Net spin moment per atom, mean nearest-neighbour distance and surface energy across films with (110) faces that contain palladium

The table lists net spin moment per atom, mean nearest-neighbour distance and surface energy for 13 films with (110) faces that contain palladium, calculated at the PBE level with VASP.

| crystal | crystal structure | film | net moment per atom (μB) | mean nearest-neighbour distance (Å) | surface energy (J/m²) |
|---|---|---|---|---|---|
| Fe2CoPd(110) | P4/mmm | 3.9 Å | 2.031 | 2.404 | 1.9 |
| MnCo2Pd(110) | P4mm | 7.8 Å | 1.935 | 2.449 | 1.8 |
| Fe3Pd2Pt(110) | P4/mmm | 3.8 Å | 1.763 | 2.550 | 1.8 |
| FePd(110) | P4/mmm | 3.8 Å | 1.751 | 2.541 | 1.7 |
| FeCo2Pd(110) | P4mm | 3.7 Å | 1.749 | 2.390 | 2.0 |
| Fe2PdPt(110) | P4/mmm | 7.7 Å | 1.715 | 2.619 | 2.0 |
| MnCoNiPd(110) | Pmm2 | 4.3 Å | 1.692 | 2.444 | 1.6 |
| MnCoPd2(110) | Pmmm | 8.9 Å | 1.626 | 2.571 | 1.4 |
| NiPd(110) | P4/mmm | 5.8 Å | 0.585 | 2.576 | 1.7 |
| Ni3Pd2(110) | I4/mmm | 5.7 Å | 0.575 | 2.456 | 1.7 |
| NiPdPt2(110) | Pmmm | 6.7 Å | 0.480 | 2.663 | 1.5 |
| NiAu2Pd(110) | P4/mmm | 8.3 Å | 0.191 | 2.668 | 1.2 |
| NiAg2Pd(110) | Pmmm | 4.6 Å | 0.176 | 2.631 | 1.0 |

The mean nearest-neighbour distance ranges from 2.390 Å for FeCo2Pd(110) to 2.668 Å for NiAu2Pd(110). Crystals with a larger net spin moment per atom mostly have a smaller mean nearest-neighbour distance. Compared with MnCoNiPd(110), Fe3Pd2Pt(110) has a larger net spin moment per atom, 1.763 μB against 1.692 μB, but a larger mean nearest-neighbour distance, 2.550 Å against 2.444 Å. A further exception is Fe2PdPt(110): its net spin moment per atom is larger than that of Ni3Pd2(110) (1.715 μB vs. 0.575 μB), yet its mean nearest-neighbour distance is larger (2.619 Å vs. 2.456 Å).